Calculated band gap on the k-point mesh and maximum atomic spin moment of crystals of space group Cmce

This exercise uses calculated data for 10 crystals of space group Cmce. The table gives band gap on the k-point mesh and maximum atomic spin moment, obtained with r2SCAN in VASP 6.6.1. The crystal structures were relaxed beforehand with PBE+U. Zero stands for any gap under 0.1 eV.

| crystal | gap on the k-point mesh (eV) | max. spin moment of an atom (μB) |
|---|---|---|
| La2NiO4 | 2.17 | 1.56 |
| Y2NiO4 | 2.23 | 1.57 |
| Ca2NiF6 | 2.28 | 1.77 |
| Cs2MnO3 | 0.71 | 2.84 |
| Sr4Mn2O7 | 2.11 | 3.60 |
| FeNi2As2O8 | 0.71 | 3.67 |
| BaNaFeO3 | 2.56 | 3.85 |
| Mn2Cr2CuO8 | 0.00 | 3.98 |
| Sr2Lu2MnO6 | 0.00 | 4.15 |
| Mn2RuO4 | 0.00 | 4.49 |

The maximum atomic spin moment and the band gap on the k-point mesh are roughly opposed here. A larger maximum atomic spin moment generally comes with a smaller band gap on the k-point mesh. An exception to the trend: BaNaFeO3 has a larger maximum atomic spin moment than La2NiO4 (3.85 μB against 1.56 μB), but a larger band gap on the k-point mesh (2.56 eV against 2.17 eV). For Mn2RuO4 the maximum atomic spin moment is 4.49 μB, the largest value in the table. For La2NiO4 it is 1.56 μB, the smallest value.

We should keep one limit in mind. The calculations say nothing about whether each crystal can be made. Some are purely theoretical.